### Maximum atomic spin moment and gap between filled and empty levels across point defects in crystals that contain selenium

We calculated the maximum atomic spin moment and gap between filled and empty levels for 11 point defects in crystals that contain selenium, using HSEsol in VASP, and collected the results in the table that follows. All crystal structures had been relaxed with PBE+D3(BJ) before these calculations were run.

| crystal | crystal structure | defect | max. spin moment of an atom (μB) | gap between filled and empty levels (eV) |
|---|---|---|---|---|
| SiSeS | Pban | Br-doped, cell of 48 atoms | 0.24 | 1.578 |
| Ga3In5Se5S3 | Cm | Se-on-In antisite (site 5 of 5), cell of 32 atoms | 0.37 | 1.115 |
| Cu3BiSe2ClO8 | Pmmn | Cu vacancy (site 1 of 2), cell of 29 atoms | 0.72 | 1.070 |
| Al2Se2BrCl | Pmm2 | Al vacancy (next to 2 Cl and 4 Se), −1.2% biaxial strain in the (001) plane, cell of 23 atoms | 0.28 | 0.666 |
| MoSe2 | P6_3/mmc | Fe-doped, −3% biaxial strain in the (0001) plane, cell of 24 atoms | 3.00 | 0.381 |
| Mo2TeSe2S | P3m1 | Se vacancy (site 1 of 2), cell of 23 atoms | 0.01 | 0.365 |
| Al4SeS3 | P3m1 | P-doped, cell of 32 atoms | 0.24 | 0.295 |
| Sn2SeS3 | P3m1 | As-doped, +1% biaxial strain in the (0001) plane, cell of 24 atoms | 0.24 | 0.204 |
| SnSeS | P3m1 | Sb-doped, −1.2% biaxial strain in the (0001) plane, cell of 27 atoms | 0.21 | 0.107 |
| Al2SeS | P-6m2 | I-doped, cell of 72 atoms | 0.01 | 0.104 |
| W3MoTe4Se4 | Cm | Se interstitial, cell of 25 atoms | 0.00 | 0.000 |

Looking across the table, a larger maximum atomic spin moment tends to come with a larger gap between filled and empty levels. An exception is Fe-doped MoSe2: its maximum atomic spin moment is larger than that of Br-doped SiSeS (3.00 μB against 0.24 μB), yet its gap between filled and empty levels is smaller (0.381 eV against 1.578 eV). If you run down the column, Br-doped SiSeS has the largest gap between filled and empty levels at 1.578 eV, and the Se interstitial in W3MoTe4Se4 has the smallest at 0.000 eV.